**Tin-doped crystals that contain oxygen and their change in volume per atom and substitution energy**

This section treats 13 tin-doped crystals that contain oxygen. The table gives their change in volume per atom and substitution energy, each computed with SevenNet-l3i5 in SevenNet.

```
crystal       crystal structure                      defect  change in volume (%)  substitution energy (eV)
Ba2Hg3Pd7O14               C2/m  Sn-doped, cell of 26 atoms                 2.147                    -1.526
PbAs2O6                   P-31m  Sn-doped, cell of 27 atoms                 1.117                    -0.168
ZnIn4CdO8                 F-43m  Sn-doped, cell of 28 atoms                 0.394                     0.130
ScAlBi2O6                   R-3  Sn-doped, cell of 40 atoms                -0.440                     0.356
AgSbO3                    Fd-3m  Sn-doped, cell of 40 atoms                 0.228                     0.363
Sr2Ti2Sb2OF2             I4/mmm  Sn-doped, cell of 36 atoms                 0.115                     0.802
Sc2Ge2O7                   C2/m  Sn-doped, cell of 33 atoms                 1.990                     1.046
ScInSi2O7                    C2  Sn-doped, cell of 44 atoms                 0.709                     1.091
Tl3AsO4                    P6_3  Sn-doped, cell of 32 atoms                 5.288                     1.272
LuAl2GaO6                    R3  Sn-doped, cell of 40 atoms                 2.820                     2.317
MgZnO2                       Pm  Sn-doped, cell of 24 atoms                 4.111                     3.936
YScAlInO6                    R3  Sn-doped, cell of 40 atoms                 3.119                     4.414
BPO4                        I-4  Sn-doped, cell of 30 atoms                 6.598                     5.460
```

Sn-doped BPO4 shows the largest change in volume per atom in the table (6.598 %), while Sn-doped ScAlBi2O6 shows the smallest (-0.440 %). On the whole, the substitution energy grows with the change in volume per atom, although the trend admits exceptions. Sn-doped Ba2Hg3Pd7O14 and Sn-doped Sr2Ti2Sb2OF2 depart from the trend. With a change in volume per atom of 2.147 %, Sn-doped Ba2Hg3Pd7O14 exceeds Sn-doped Sr2Ti2Sb2OF2 (0.115 %), yet the substitution energy of Sn-doped Ba2Hg3Pd7O14, -1.526 eV, is lower than that of Sn-doped Sr2Ti2Sb2OF2, 0.802 eV. Another exception involves Sn-doped PbAs2O6 and Sn-doped AgSbO3. Although Sn-doped PbAs2O6 has the larger change in volume per atom of the two, 1.117 % compared with 0.228 %, its substitution energy (-0.168 eV) is lower than that of Sn-doped AgSbO3 (0.363 eV). The defect energies refer to neutral defects, with atoms exchanged against the pure elements.